## A survey of crystals of space group Cm: computed density and mean nearest-neighbour distance

Calculations with MACE at the MACE-MPA-0+D3(BJ) level supply the density and mean nearest-neighbour distance of the 9 crystals of space group Cm assembled in the table. The mean atomic mass given in the table is not a calculated result but follows directly from the chemical formula.

\begin{tabular}{lrrr}
\hline
crystal & density (g/cm³) & mean nearest-neighbour distance (Å) & mean atomic mass (u) \\
\hline
KNO2 & 1.895 & 1.651 & 21 \\
TaVO5 & 5.602 & 1.819 & 45 \\
AlGa4InN6 & 5.891 & 1.936 & 42 \\
MgZnCd2O4 & 5.539 & 2.030 & 47 \\
LaLu5Sc2O12 & 8.165 & 2.122 & 65 \\
Al2Ga3P5 & 3.436 & 2.355 & 42 \\
TiSn2Se2S4 & 4.830 & 2.526 & 63 \\
Ag2HgSiTe3Se & 6.357 & 2.530 & 113 \\
Hg5Te3Se2 & 7.754 & 2.733 & 154 \\
\hline
\end{tabular}

The data suggest that the density is generally higher in crystals whose mean atomic mass is higher. One departure from the trend concerns TiSn2Se2S4 and AlGa4InN6. Although the mean atomic mass of TiSn2Se2S4 is higher, at 63 u compared with 42 u, its density is lower, 4.830 g/cm³ against 5.891 g/cm³. The heavier atoms of TiSn2Se2S4 are more than offset by the larger space each occupies, 21.828 Å³ compared with 11.856 Å³ for AlGa4InN6, and this is why TiSn2Se2S4 is the less dense of the two. Of the crystals in the table, LaLu5Sc2O12 has the highest density, at 8.165 g/cm³, while KNO2 has the lowest, at 1.895 g/cm³.